Crystals of three elements: minimum optical phonon frequency, density, volume per atom and maximum zone-centre phonon frequency without LO shift

The table below lists the minimum optical phonon frequency, density, volume per atom and maximum zone-centre phonon frequency without LO shift of 12 crystals of three elements, all calculated with rVV10 in Quantum ESPRESSO 7.5.

| crystal | min. optical phonon at Γ (cm⁻¹) | density (g/cm³) | volume per atom (Å³) | max. phonon at Γ, no LO shift (cm⁻¹) |
|---|---|---|---|---|
| Au2Ge2Te5 (P-3m1) | -40 | 7.97 | 27.2 | 144.54 |
| Sc2Ge2Te5 (P-3m1) | -28 | 5.41 | 29.8 | 228.96 |
| GeBi4Te7 (P-3m1) | 10 | 7.20 | 34.6 | 140.10 |
| TiPBr (P-6m2) | 12 | 3.75 | 23.4 | 421.59 |
| WMoTe4 (P-6m2) | 22 | 8.18 | 26.7 | 269.91 |
| WMoSe4 (P-6m2) | 23 | 7.76 | 21.3 | 330.29 |
| WMoS4 (P-6m2) | 27 | 6.11 | 18.5 | 444.77 |
| GeSb2S4 (R3m) | 40 | 4.35 | 24.3 | 278.35 |
| NaNbS2 (P6_3/mmc) | 56 | 4.10 | 18.2 | 395.17 |
| Rb2CaH4 (I4/mmm) | 61 | 2.47 | 20.6 | 1190.26 |
| AlB2N3 (Fmm2) | 96 | 2.40 | 10.5 | 1169.60 |
| SrRu2O6 (P-31m) | 106 | 5.14 | 13.8 | 631.11 |

Most of the time, the crystals whose volume per atom is larger are the ones whose minimum optical phonon frequency is lower. One case that goes against this is GeBi4Te7 compared with Au2Ge2Te5. With a volume per atom of 34.6 Å³ against 27.2 Å³, GeBi4Te7 has the larger volume per atom, but its minimum optical phonon frequency of 10 cm⁻¹ is higher than the -40 cm⁻¹ of Au2Ge2Te5. We can follow a single element down its group in WMoS4 27 cm⁻¹, WMoSe4 23 cm⁻¹, WMoTe4 22 cm⁻¹. The minimum optical phonon frequency decreases at each step.

Negative entries in this phonon table are imaginary frequencies written with a minus sign. They show that the structure isn't stable as it is.